Results table: maximum atomic spin moment and maximum atomic orbital moment of point defects in crystals that contain silicon

For 11 point defects in crystals that contain silicon, the maximum atomic spin moment and maximum atomic orbital moment were calculated in VASP at the PBEsol+SOC level and are listed below. The crystal structures had been relaxed with HSE06 before these calculations.

| crystal | crystal structure | defect | max. spin moment of an atom (μB) | max. orbital moment of an atom (μB) |
|---|---|---|---|---|
| SiO2 | P3_221 | Mg-doped, cell of 27 atoms | 0.383 | 0.002 |
| Si3Sn3N8 | C2 | Sn vacancy (site 2 of 2), cell of 27 atoms | 0.513 | 0.003 |
| Y2Si2O7 | C2/m | B-doped, cell of 33 atoms | 0.529 | 0.003 |
| Si2N2O | Cmc2_1 | middle pair of Nb dopants, cell of 40 atoms | 0.703 | 0.026 |
| Lu2Si2O7 | P4_12_12 | Si vacancy, cell of 43 atoms | 0.712 | 0.007 |
| ZrSiO4 | I4_1/amd | V-doped, cell of 48 atoms | 0.993 | 0.033 |
| HfSiO4 | I4_1/amd | 25% V | 0.999 | 0.036 |
| Cu2SiS3 | Cc | 25% V | 1.083 | 0.016 |
| CdSiP2 | I-42d | Ti-doped, cell of 40 atoms | 1.246 | 0.022 |
| Ni2SiO4 | spinel | Pt-doped, cell of 28 atoms | 1.555 | 0.147 |
| Si3N4 | P31c | Mn-doped, cell of 56 atoms | 2.603 | 0.026 |

At the top of the maximum atomic orbital moment range sits Pt-doped Ni2SiO4 with 0.147 μB. At the bottom is Mg-doped SiO2 with 0.002 μB. Maximum atomic orbital moment and maximum atomic spin moment tend to rise together here, with some exceptions. One exception: V-doped ZrSiO4 has the larger maximum atomic orbital moment (0.033 μB against 0.022 μB for Ti-doped CdSiP2), yet its maximum atomic spin moment (0.993 μB) is smaller than that of Ti-doped CdSiP2 (1.246 μB).